# Computed transverse speed of sound, elastic constant C12, mean nearest-neighbour distance and band gap for crystals that contain lead

Using VASP at the LDA level, I obtained the transverse speed of sound, elastic constant C12, mean nearest-neighbour distance and band gap of 16 crystals that contain lead, as listed below.

| crystal | structure | transverse speed of sound (km/s) | C12 (GPa) | mean nearest-neighbour distance (Å) | band gap (eV) |
|---|---|---|---|---|---|
| PbSe | rock salt | 1.92 | 14.18 | 3.02 | 0.000 |
| BaSn2PbO6 | P4/mmm | 3.39 | 103.65 | 2.20 | 1.352 |
| SrZr2PbO6 | Fm-3m | 3.66 | 88.87 | 2.22 | 2.980 |
| PbGeO3 | cubic perovskite | 3.53 | 138.99 | 2.06 | 0.000 |
| YPb3 | Cu3Au type | 1.14 | 58.00 | 3.37 | 0.000 |
| Si2Pb3C | I-4m2 | 1.86 | 40.57 | 2.50 | 0.000 |
| BaHf2PbO6 | P4/mmm | 3.28 | 99.47 | 2.22 | 3.483 |
| BePbN2 | I-42d | 3.07 | 124.95 | 1.88 | 0.221 |
| SrHf2PbO6 | Fm-3m | 3.35 | 89.80 | 2.20 | 3.123 |
| CdPbTeSe | R3m | 1.70 | 44.02 | 2.92 | 0.000 |
| TaAlPb2O6 | P4/mmm | 3.41 | 117.21 | 2.07 | 1.296 |
| PbZrO3 | cubic perovskite | 3.22 | 94.26 | 2.23 | 2.341 |
| CsPbBr2Cl | P4/mmm | 1.43 | 6.88 | 3.06 | 1.188 |
| Pd3Pb | Cu3Au type | 2.05 | 151.02 | 2.83 | 0.000 |
| SrTi2PbO6 | Fm-3m | 4.06 | 123.90 | 2.10 | 1.862 |
| Mg2Pb | antifluorite | 2.14 | 28.03 | 2.92 | 0.000 |

Crystals with a higher elastic constant C12 mostly have a smaller mean nearest-neighbour distance. The tendency does not hold for Pd3Pb and SrHf2PbO6: although the elastic constant C12 of Pd3Pb (151.02 GPa) is higher than that of SrHf2PbO6 (89.80 GPa), the mean nearest-neighbour distance of Pd3Pb (2.83 Å) is larger than that of SrHf2PbO6 (2.20 Å). A further exception is YPb3 against Mg2Pb: YPb3 has the higher elastic constant C12 (58.00 GPa versus 28.03 GPa), but its mean nearest-neighbour distance is larger, at 3.37 Å compared with 2.92 Å.